Crystals of space group Cmc2_1 that contain nitrogen: lattice parameter c, band gap, volume per atom and lattice parameter b

Below are 6 crystals of space group Cmc2_1 that contain nitrogen with their lattice parameter c, band gap, volume per atom and lattice parameter b. Each value was calculated in Quantum ESPRESSO with LDA.

```
crystal  c (Å)  band gap (eV)  volume per atom (Å³)  b (Å)
Ti2N2O    5.40          2.130                15.884   5.92
Al2InN3   5.17          2.407                11.597   5.56
Al2GaN3   5.03          3.594                10.531   5.39
Si2N2O    4.83          5.008                11.750   5.48
LiSi2N3   4.75          4.971                 9.488   5.24
AlB2N3    4.36          4.762                 7.047   4.72
```

The volume per atom is largest for Ti2N2O and smallest for AlB2N3. The values are 15.884 Å³ and 7.047 Å³. Sorting by lattice parameter b roughly sorts by volume per atom too. Crystals with a larger lattice parameter b mostly have a larger volume per atom.

Al2InN3 is an exception. Its lattice parameter b is larger than that of Si2N2O (5.56 Å against 5.48 Å). Yet its volume per atom is smaller: 11.597 Å³ against 11.750 Å³. Of the crystals listed, 3 contain aluminium. On average their volume per atom is 9.725 Å³. The other crystals average 12.374 Å³. With LDA, calculated band gaps tend to be smaller than measured gaps. LDA tends to underestimate volumes slightly. The densities it gives are then slightly too high.